We report the mean nearest-neighbour distance and surface energy of 11 films that contain indium, calculated at the PET-OMat-S+D3(BJ) level with UPET.

| crystal | crystal structure | film | mean nearest-neighbour distance (Å) | surface energy (J/m²) |
|---|---|---|---|---|
| Ga2In3P5(100) | C2 | 18.0 Å | 2.427 | 1.20 |
| GaInAsP(11-20) | R3m | 6.2 Å | 2.425 | 0.82 |
| Al2Ga2InP5(11-20) | R3m | 5.9 Å | 2.361 | 1.03 |
| GaIn2Sb3(100) | I-4m2 | 6.8 Å | 2.768 | 0.58 |
| InAgSe2(110) | I-42d | 4.3 Å | 2.564 | 0.41 |
| GaInN2(11-20) | P3m1 | 10.1 Å | 1.973 | 1.54 |
| AlInSe3(10-10) | R32 | 5.9 Å | 2.422 | 0.35 |
| GaInAs2(11-20) | P3m1 | 4.1 Å | 2.477 | 0.56 |
| Lu2In3N5(001) | Immm | 8.3 Å | 2.291 | 2.27 |
| Sc3InN4(010) | C2/m | 6.5 Å | 2.092 | 2.67 |
| Ga2In3As5(11-20) | R3m | 8.4 Å | 2.531 | 0.65 |

In broad terms, the surface energy tends to be lower where the mean nearest-neighbour distance is larger. Comparing Ga2In3As5(11-20) with AlInSe3(10-10) illustrates a departure from the trend. With a mean nearest-neighbour distance of 2.531 Å against 2.422 Å, Ga2In3As5(11-20) might be expected to follow the pattern, yet its surface energy of 0.65 J/m² is higher than the 0.35 J/m² found for AlInSe3(10-10). Values of the mean nearest-neighbour distance range from 1.973 Å for GaInN2(11-20) to 2.768 Å for GaIn2Sb3(100).